This table holds 14 crystals that contain magnesium. For each one it gives the maximum zone-centre phonon frequency without LO shift, density, Poisson's ratio and elastic constant C44, as calculated with MACE-MPA-0 in MACE.

| crystal | max. phonon at Γ, no LO shift (cm⁻¹) | density (g/cm³) | Poisson's ratio | C44 (GPa) |
|---|---|---|---|---|
| Mg4SiGeSn2O12 (R3) | 727.1 | 5.01 | 0.26 | 103 |
| Mg4TiSiO8 (F-43m) | 783.4 | 3.46 | 0.26 | 99 |
| MgSc4ZnO8 (F-43m) | 588.4 | 3.85 | 0.30 | 86 |
| Ca2MgO3 (P-3m1) | 545.4 | 3.36 | 0.23 | 79 |
| Mg2ZnHgO4 (P4/mmm) | 523.8 | 6.82 | 0.34 | 65 |
| Mg7Zr (Fm-3m) | 235.3 | 2.38 | 0.29 | 38 |
| KMg9Co2 (P6/mmm) | 283.7 | 2.18 | 0.28 | 27 |
| MgSiN2 (P3m1) | 1021.5 | 3.03 | 0.36 | 25 |
| MgHg4S5 (I-4m2) | 307.7 | 6.22 | 0.36 | 25 |
| SrMgTe2 (R-3m) | 208.0 | 4.81 | 0.28 | 24 |
| Mg4CdTe4Se (R-3m) | 256.2 | 5.11 | 0.29 | 20 |
| MgTeO (R3) | 419.6 | 5.21 | 0.41 | 16 |
| MgGeSe3 (R-3) | 230.0 | 4.76 | 0.38 | 10 |
| Mg2AuAs (Heusler) | 202.9 | 7.00 | 0.44 | 8 |

The Poisson's ratio ranges from 0.23 for Ca2MgO3 to 0.44 for Mg2AuAs. The Poisson's ratio and the elastic constant C44 tend to move in opposite ways. A higher Poisson's ratio usually comes with a lower elastic constant C44. Among the departures from this tendency is Mg2ZnHgO4. Its Poisson's ratio of 0.34 exceeds the 0.28 of SrMgTe2, whereas its elastic constant C44 (65 GPa) is higher than the 24 GPa found for SrMgTe2.